### Crystals of three elements: maximum zone-centre phonon frequency without LO shift, volume per atom, elastic constant C12 and minimum direct gap

Tabulated are calculated maximum zone-centre phonon frequency without LO shift, volume per atom, elastic constant C12 and minimum direct gap (PBEsol+D3(BJ), SIESTA) for 8 crystals of three elements.

```
crystal,"max. phonon at Γ, no LO shift (cm⁻¹)",volume per atom (Å³),C12 (GPa),minimum direct gap (eV)
LuAl3O6 (R3),755,9.4,163.9,5.02
Ca2BrCl3 (P-6m2),305,33.3,41.4,4.17
LaAgF4 (R-3m),410,15.6,65.0,2.41
Al5As2P3 (I-4m2),466,21.2,35.9,1.40
Zn5Te2S3 (I-4m2),313,22.4,36.4,1.26
LiCuS (half-Heusler),428,13.2,56.6,1.22
MgCd4Se5 (I-4m2),315,27.5,38.1,1.01
CdSnO3 (R32),620,12.9,157.8,0.47
```

Among these crystals, LuAl3O6 shows the highest elastic constant C12 and Al5As2P3 the lowest, with 163.9 GPa and 35.9 GPa. Volume per atom and elastic constant C12 tend to move in opposite directions across the table. An exception is Ca2BrCl3: its volume per atom is larger than that of Al5As2P3 (33.3 Å³ against 21.2 Å³), yet its elastic constant C12 is higher (41.4 GPa against 35.9 GPa).